Computed minimum direct gaps for a set of crystals of space group R3m that contain phosphorus

Listed below are 8 crystals of space group R3m that contain phosphorus together with their minimum direct gaps, as calculated with HSE06 in VASP. Before these calculations, all structures were relaxed with PBE. It should be kept in mind that the mean atomic mass follows from the formula alone and is not a computed result.

```
crystal   mean atomic mass (u)  minimum direct gap (eV)
Al5As3P2                    42                      2.9
InBPN                       43                      0.8
NaScPBr                     45                      3.2
Cu4SnP10                    46                      1.6
KScPBr                      49                      3.1
RbScPBr                     60                      3.1
CsScPBr                     72                      2.7
BaYbPBr                    105                      2.2
```

No clear connection between the minimum direct gap and the mean atomic mass emerges from these data.